## Crystals of four elements compared by volume per atom, minimum direct gap and density

For 10 crystals of four elements, the volume per atom, minimum direct gap and density were computed at the LAK level with VASP 6.6.1. The table gives the results.

| crystal | volume per atom (Å³) | minimum direct gap (eV) | density (g/cm³) |
|---|---|---|---|
| Lu2ScInN4 (I-4m2) | 13.1 | 1.3 | 8.96 |
| KHf2BiO6 (I-42m) | 13.7 | 2.9 | 8.51 |
| MgCd2TeO6 (Fm-3m) | 11.9 | 0.8 | 6.62 |
| ZrHfSi2O8 (Immm) | 10.3 | 2.3 | 6.09 |
| Sc2AlBiO6 (R3) | 11.9 | 3.3 | 5.91 |
| MgAg2C2O6 (R-3) | 11.3 | 2.3 | 4.80 |
| ScAl2Ga3N6 (P31m) | 11.8 | 3.5 | 4.62 |
| Sc2AlGaO6 (R3) | 10.6 | 5.1 | 4.43 |
| K2GeSnCl6 (Pm) | 29.8 | 3.5 | 2.69 |
| RbK2ScCl6 (Fm-3m) | 33.3 | 4.8 | 2.10 |

Of all entries, Lu2ScInN4 has the highest density, 8.96 g/cm³, and RbK2ScCl6 the lowest, 2.10 g/cm³. The table shows a tendency for the density to drop as the minimum direct gap rises. KHf2BiO6 and ZrHfSi2O8 go against this tendency. KHf2BiO6 has the larger minimum direct gap (2.9 eV against 2.3 eV), yet its density, 8.51 g/cm³, is higher than that of ZrHfSi2O8, 6.09 g/cm³.